# Calculated formation energy and mean nearest-neighbour distance of crystals of space group Pmm2 that contain phosphorus

The table lists formation energy and mean nearest-neighbour distance for 14 crystals of space group Pmm2 that contain phosphorus, calculated with PET-OMAD-S in UPET. The mean atomic mass is not a calculated result. It follows from the chemical formula.

| crystal | mean atomic mass (u) | formation energy (eV/atom) | mean nearest-neighbour distance (Å) |
|---|---|---|---|
| Al3InAs3P | 56.44 | -0.39 | 2.432 |
| Ta2NbMoP4 | 84.33 | -0.97 | 2.486 |
| TaNb3Bi2P2 | 117.45 | -0.28 | 2.638 |
| Al4SbAs2P | 51.31 | -0.37 | 2.442 |
| AlGa3SbP3 | 56.35 | -0.31 | 2.403 |
| TaNbP2 | 83.95 | -1.07 | 2.515 |
| MgZnP2C2 | 29.28 | 0.23 | 1.903 |
| Pb3SbP | 154.87 | 0.20 | 2.909 |
| Ga3BSbP3 | 54.33 | -0.15 | 2.269 |
| Al5GaP6 | 32.54 | -0.54 | 2.365 |
| Ta2WMoP4 | 95.70 | -0.81 | 2.466 |
| Ca3SbP | 54.59 | -0.91 | 2.891 |
| MgGaP2C2 | 30.00 | 0.20 | 1.912 |
| ZrWPBr | 96.49 | -0.44 | 2.558 |

Mean nearest-neighbour distance and mean atomic mass tend to move together here. Crystals with a larger mean nearest-neighbour distance mostly show a higher mean atomic mass. Compared with Ta2WMoP4, Ca3SbP has a larger mean nearest-neighbour distance (2.891 Å against 2.466 Å) but a lower mean atomic mass (54.59 u against 95.70 u), contrary to the tendency. The largest mean nearest-neighbour distance in the table belongs to Pb3SbP (2.909 Å), the smallest to MgZnP2C2 (1.903 Å).